## The volume per atom, elastic constant C12 and effective hole mass of crystals that contain aluminium from calculation

The table lists the volume per atom, elastic constant C12 and effective hole mass of 6 crystals that contain aluminium, calculated with optB88-vdW in SIESTA.

| crystal | volume per atom (Å³) | C12 (GPa) | hole mass (mₑ) |
|---|---|---|---|
| YScAlN3 (P3m1) | 11.6 | 121.4 | 0.43 |
| YAlO3 (cubic perovskite) | 10.3 | 118.0 | 0.75 |
| YAlN2 (P3m1) | 14.5 | 81.0 | 1.71 |
| Al2SeS (R3m) | 24.1 | 25.3 | 0.50 |
| Al3Sb2As (I-4m2) | 28.3 | 21.1 | 0.17 |
| Al3BiSb2 (I-4m2) | 31.6 | 17.7 | 0.10 |

The lowest elastic constant C12, 17.7 GPa, belongs to Al3BiSb2, and the highest, 121.4 GPa, to YScAlN3. The elastic constant C12 broadly decreases as the volume per atom increases across the table.

The trend does not hold for YScAlN3 relative to YAlO3. The volume per atom is larger for YScAlN3 (11.6 Å³) than for YAlO3 (10.3 Å³), while the elastic constant C12 is higher for YScAlN3 (121.4 GPa) than for YAlO3 (118.0 GPa). The 3 crystals that contain yttrium have a mean elastic constant C12 of 106.8 GPa, the others one of 21.4 GPa.